### Calculated band gaps of crystals that contain gallium

The band gaps given here for 6 crystals that contain gallium were obtained by calculation, with PBEsol+D3 as the method and GPAW as the code. The geometries entering the workflow had already been relaxed using LDA, not the method of the property calculations. The mean atomic mass is not a calculated result. It follows directly from the chemical formula.

```
crystal	structure	mean atomic mass (u)	band gap (eV)
GaIn2Sb3	I-4m2	110.77	0.00
Al4GaAs5	Imm2	55.23	1.30
AlGaIn2As2P2	Pmm2	67.27	0.86
GaIn2As3	I-4m2	87.35	0.00
GaIn2P3	I-4m2	65.38	0.91
Ga2InSb3	I-4m2	103.26	0.00
```

For most pairs of crystals in the table, the one whose mean atomic mass is higher has the smaller band gap.